## Calculated effective electron mass, mean nearest-neighbour distance and effective hole mass of crystals that contain indium

The table lists the calculated effective electron mass, mean nearest-neighbour distance and effective hole mass of 12 crystals that contain indium. All values were obtained with HSE06 in VASP 6.6.1.

| crystal | structure | electron mass (mₑ) | mean nearest-neighbour distance (Å) | hole mass (mₑ) |
|---|---|---|---|---|
| GaIn6Sb7 | R3 | 0.02 | 2.7717 | 0.05 |
| In6SbAsP4 | C222 | 0.06 | 2.5932 | 0.13 |
| In6AsN5 | P31m | 0.05 | 2.1925 | 0.15 |
| InAlSb2 | P3m1 | 0.12 | 2.7137 | 0.15 |
| InP | wurtzite | 0.09 | 2.5519 | 0.23 |
| ZnIn2Se4 | P-42m | 0.15 | 2.5210 | 0.36 |
| InAgS2 | I-42d | 0.16 | 2.5013 | 0.44 |
| ZnIn2SeS3 | Cm | 0.19 | 2.4136 | 0.47 |
| InAgSO | P2/m | 0.22 | 2.2914 | 0.52 |
| NaInSe2 | I-42d | 0.24 | 2.6671 | 0.58 |
| TaNbIn2O8 | P2 | 1.09 | 1.9539 | 1.87 |
| InPF6 | R-3 | 0.74 | 1.7962 | 3.71 |

The mean nearest-neighbour distance and the effective hole mass tend to move in opposite directions: where the mean nearest-neighbour distance is larger, the effective hole mass is mostly smaller. NaInSe2 and In6AsN5 depart from this tendency. The mean nearest-neighbour distance of NaInSe2 is larger (2.6671 Å against 2.1925 Å), but its effective hole mass is larger (0.58 mₑ against 0.15 mₑ). In the table, the mean nearest-neighbour distance of GaIn6Sb7 (2.7717 Å) is the largest, and that of InPF6 (1.7962 Å) the smallest.